We computed the band gaps of 10 crystals of space group Imm2 at the PBE level in VASP, and the table gathers the values. Before the calculations reported here, each structure was relaxed with PBEsol. The mean atomic mass listed alongside is simply derived from each formula.

\begin{tabular}{lrr}
\hline
crystal & mean atomic mass (u) & band gap (eV) \\
\hline
GaIn4Sb5 & 114 & 0.0 \\
HfTi3 & 81 & 0.0 \\
Nb2CO & 53 & 0.0 \\
Ta2AsP & 117 & 0.0 \\
CoNiPt & 104 & 0.0 \\
Si3Ge7 & 59 & 0.5 \\
Y2Sc2In3N7 & 51 & 1.2 \\
Al3In2P5 & 47 & 1.3 \\
AlGa2As2P & 58 & 1.4 \\
ZrHfTi2O8 & 41 & 2.4 \\
\hline
\end{tabular}

The band gap and the mean atomic mass largely run against each other here: a larger band gap usually comes with a lower mean atomic mass. Si3Ge7 and Nb2CO run against this pattern. Si3Ge7 has the larger band gap (0.5 eV vs. 0.0 eV), and still its mean atomic mass, 59 u, is higher than the 53 u found for Nb2CO. A second exception is AlGa2As2P, which has a larger band gap than Y2Sc2In3N7 (1.4 eV against 1.2 eV), yet its mean atomic mass is higher than that of Y2Sc2In3N7 (58 u against 51 u). The band gaps reported here come from PBE, which usually places them lower than measurements do.